The surface energy and mean nearest-neighbour distance given here for 18 films that contain nickel are calculated values, obtained with MACE-MPA-0 in MACE 0.3.16.

\begin{tabular}{lrrrr}
\hline
crystal & crystal structure & film & surface energy (J/m²) & mean nearest-neighbour distance (Å) \\
\hline
In2Ni3Bi2(001) & C2/m & 5.2 Å & 0.3 & 2.638 \\
KFeNiAs2(100) & I-4m2 & 3.8 Å & 0.8 & 2.564 \\
Al2NiAg(11-20) & R3m & 8.6 Å & 1.1 & 2.512 \\
LaNi2Ge2(100) & I4/mmm & 4.2 Å & 1.1 & 2.444 \\
ThNi2P2(100) & P4/nmm & 4.1 Å & 1.1 & 2.389 \\
YNi2Ge2(100) & I4/mmm & 6.1 Å & 1.4 & 2.453 \\
Ti3NiPt2Ge3(100) & I-4m2 & 4.1 Å & 1.5 & 2.432 \\
NiGe(100) & Pnma & 10.6 Å & 1.6 & 2.378 \\
NiPtSi2(010) & Pmn2\_1 & 10.8 Å & 1.7 & 2.349 \\
ZrNi(001) & Cmcm & 8.1 Å & 1.7 & 2.585 \\
NiCu(10-10) & R-3m & 3.6 Å & 1.8 & 2.431 \\
FeNi2Pt2(10-11) & R-3m & 4.6 Å & 2.0 & 2.414 \\
CoNiRu2(110) & Pmmm & 8.4 Å & 2.1 & 2.524 \\
Ni2Cu3(001) & C2/m & 12.1 Å & 2.2 & 2.453 \\
MnFeNi2(100) & I-4m2 & 5.2 Å & 2.2 & 2.455 \\
FeNi(11-20) & WC type & 4.9 Å & 2.4 & 2.437 \\
Fe2Ni3(100) & C2/m & 10.7 Å & 2.6 & 2.449 \\
Ni4Mo(110) & I4/m & 4.1 Å & 2.6 & 2.496 \\
\hline
\end{tabular}

Although the mean nearest-neighbour distance is almost equal for LaNi2Ge2(100) (2.444 Å) and Ni2Cu3(001) (2.453 Å), the surface energy differs markedly, being 1.1 J/m² and 2.2 J/m² respectively. The surface energy shows no clear dependence on the mean nearest-neighbour distance among these crystals.